## Computed outward shift of the neighbours and maximum shift of a host atom for a set of point defects in crystals that contain sulfur

The table below gives the outward shift of the neighbours and maximum shift of a host atom of 8 point defects in crystals that contain sulfur, as calculated with PBE+D3(BJ) in VASP 6.6.1.

| crystal | crystal structure | defect | mean outward shift of neighbours (Å) | max. shift of a host atom (Å) |
|---|---|---|---|---|
| TaWSe3S | P3m1 | S-on-W antisite, cell of 24 atoms | 0.095 | 0.17 |
| TiSnS4 | P3m1 | Sn vacancy, cell of 23 atoms | −0.052 | 1.06 |
| TiMoSeS3 | P3m1 | Ti vacancy, cell of 23 atoms | −0.224 | 0.85 |
| WMo3Se2S6 | P3m1 | W-on-Mo antisite (site 2 of 3), cell of 36 atoms | 0.003 | 0.00 |
| Al4Se3S | P3m1 | Se vacancy (site 1 of 3), cell of 31 atoms | −0.250 | 0.26 |
| ZrHf2Se5S | P3m1 | S vacancy, cell of 35 atoms | 0.076 | 0.08 |
| Al2SeS | P-6m2 | Al vacancy (next to 1 Al and 3 S), cell of 31 atoms | −0.614 | 1.24 |
| W2Mo2Se5S3 | P3m1 | W-on-Mo antisite (next to 3 S and 3 Se), cell of 36 atoms | 0.001 | 0.01 |

Of the crystals in the table, the S-on-W antisite in TaWSe3S has the largest outward shift of the neighbours, at 0.095 Å, and the Al vacancy in Al2SeS the smallest, at −0.614 Å. In general, a larger maximum shift of a host atom is accompanied by a smaller outward shift of the neighbours, though the relation is not strict.

The tendency does not hold for the S-on-W antisite in TaWSe3S and the W-on-Mo antisite in WMo3Se2S6. With a maximum shift of a host atom of 0.17 Å, the S-on-W antisite in TaWSe3S lies above the W-on-Mo antisite in WMo3Se2S6 at 0.00 Å, yet the outward shift of the neighbours of the S-on-W antisite in TaWSe3S is larger, with 0.095 Å against 0.003 Å. Averaged over the 3 crystals that contain tungsten, the outward shift of the neighbours amounts to 0.033 Å. For the others, the average is −0.213 Å.